Lattice parameter a, Poisson's ratio and transverse speed of sound of crystals of space group P-43m

The table below lists the lattice parameter a, Poisson's ratio and transverse speed of sound of 7 crystals of space group P-43m, calculated with PBEsol in ABINIT.

| crystal | a (Å) | Poisson's ratio | transverse speed of sound (km/s) |
|---|---|---|---|
| Cu3SbTe4 | 5.7607 | 0.3159 | 1.814 |
| Hf3TiNi4Sn4 | 6.0074 | 0.2566 | 2.856 |
| Al3BP4 | 5.2397 | 0.2563 | 4.834 |
| Ga3BP4 | 5.2148 | 0.2334 | 4.001 |
| GaB3P4 | 4.7687 | 0.1844 | 5.661 |
| AlB3P4 | 4.7827 | 0.1989 | 6.064 |
| CaZn3O4 | 4.6858 | 0.3935 | 2.431 |

As a rule, the transverse speed of sound tends to be lower where the Poisson's ratio is higher. Compare Al3BP4 and Ga3BP4: Al3BP4 has a higher Poisson's ratio, 0.2563 against 0.2334, and still its transverse speed of sound of 4.834 km/s is higher than the 4.001 km/s of Ga3BP4. Although the Poisson's ratio of Hf3TiNi4Sn4 (0.2566) is close to that of Al3BP4 (0.2563), their transverse speed of sound differs clearly, 2.856 km/s for Hf3TiNi4Sn4 and 4.834 km/s for Al3BP4. CaZn3O4 has the highest Poisson's ratio in the table, 0.3935, and GaB3P4 the lowest, 0.1844. Splitting the table helps here: 4 crystals contain boron, with a mean Poisson's ratio of 0.2182, while the other crystals average 0.3220.